### Values of band gap, density and volume per atom in crystals of space group I-42m that contain sulfur

We computed the band gap, density and volume per atom of 9 crystals of space group I-42m that contain sulfur at the PBEsol level in VASP, and the table gathers the values. The mean atomic mass listed alongside is simply derived from each formula.

\begin{tabular}{lrrrr}
\hline
crystal & band gap (eV) & density (g/cm³) & volume per atom (Å³) & mean atomic mass (u) \\
\hline
CoCu2GeS4 & 0.0 & 4.598 & 17.466 & 48.4 \\
Al2CuAgS4 & 1.3 & 3.803 & 19.301 & 44.2 \\
GaInCu2S4 & 0.3 & 4.690 & 19.468 & 55.0 \\
Li4TiS4 & 2.4 & 1.887 & 19.932 & 22.7 \\
TiAu4S4 & 0.0 & 8.561 & 20.775 & 107.1 \\
MgAg2GeS4 & 0.8 & 4.200 & 21.790 & 55.1 \\
GaInAu2S4 & 0.0 & 6.626 & 22.138 & 88.3 \\
GaInAg2S4 & 0.3 & 4.917 & 22.311 & 66.1 \\
SrFePb2S6 & 0.0 & 4.882 & 25.517 & 75.0 \\
\hline
\end{tabular}

The volume per atom and the mean atomic mass largely go together in this set: a larger volume per atom usually comes with a higher mean atomic mass. Compare GaInAg2S4 and TiAu4S4. GaInAg2S4 has the larger volume per atom, 22.311 Å³ against 20.775 Å³, yet the mean atomic mass of GaInAg2S4, at 66.1 u, is lower than the 107.1 u of TiAu4S4. The mean volume per atom is 18.745 Å³ among the 3 entries that contain copper and 22.077 Å³ among those that do not. In the series GaInCu2S4 19.468 Å³, GaInAg2S4 22.311 Å³, GaInAu2S4 22.138 Å³, where only one element changes down its group, the volume per atom neither rises nor falls consistently.